We consider 9 silicon interstitials in crystals that contain germanium. Their defect formation energy and gap between filled and empty levels were calculated at the PBEsol level with VASP 6.6.1 and are listed in the table.

| crystal | crystal structure | defect | defect formation energy (eV) | gap between filled and empty levels (eV) |
|---|---|---|---|---|
| Si2GeN4 | P2_1/m | Si interstitial, cell of 29 atoms | 3.45 | 1.181 |
| Zn2SiGeN4 | Pc | Si interstitial, cell of 33 atoms | 5.96 | 0.711 |
| Si2Ge3 | R-3m | Si interstitial, cell of 31 atoms | 2.97 | 0.000 |
| Si3Ge5 | Pmm2 | Si interstitial, cell of 33 atoms | 3.40 | 0.000 |
| Zn4SiGeO8 | I-4 | Si interstitial, cell of 29 atoms | 1.90 | 2.114 |
| GeSiC2 | P3m1 | Si interstitial, cell of 37 atoms | 9.41 | 0.000 |
| Si14GePb | P-42m | Si interstitial, cell of 33 atoms | 2.21 | 0.082 |
| Si5Ge2 | Imm2 | Si interstitial, cell of 29 atoms | 3.17 | 0.000 |
| Mg4SiGeO8 | P3m1 | Si interstitial, cell of 29 atoms | 3.23 | 1.026 |

Within this table, the gap between filled and empty levels and the defect formation energy show no clear relation.

The defects are neutral, and their energies are given for atoms exchanged with the pure elements.